## Table of minimum direct gaps for crystals of space group I-4 that contain tellurium

GLLB-SC calculations in GPAW supply the minimum direct gaps for the 12 crystals of space group I-4 that contain tellurium of this table. Structural relaxation preceded these calculations and used PBEsol. Unlike the other columns, the mean atomic mass follows directly from the formula.

```
crystal     mean atomic mass (u)  minimum direct gap (eV)
CdHgSnTe4                 134.59                    0.503
CdGePbTe4                 128.95                    1.201
Cd5Te4Se                  115.14                    1.399
Al2HgTe4                  109.28                    2.054
AlInCdTe4                 109.23                    2.087
Ga2CdTe4                  108.89                    1.979
AlGaCdTe4                 102.79                    2.402
ZnGa2Te4                  102.18                    1.836
LiIn2CuTe4                101.32                    1.500
Al2CdTe4                   96.68                    2.942
Zn5Te4Se                   91.63                    2.074
Mg5Te4Se                   71.09                    4.490
```

The mean atomic mass mostly falls as the minimum direct gap rises across the table. AlInCdTe4 runs against this: its minimum direct gap is larger than that of LiIn2CuTe4 (2.087 eV against 1.500 eV), yet its mean atomic mass is higher (109.23 u against 101.32 u). At 4.490 eV, the minimum direct gap of Mg5Te4Se is the largest in the table. That of CdHgSnTe4, at 0.503 eV, is the smallest.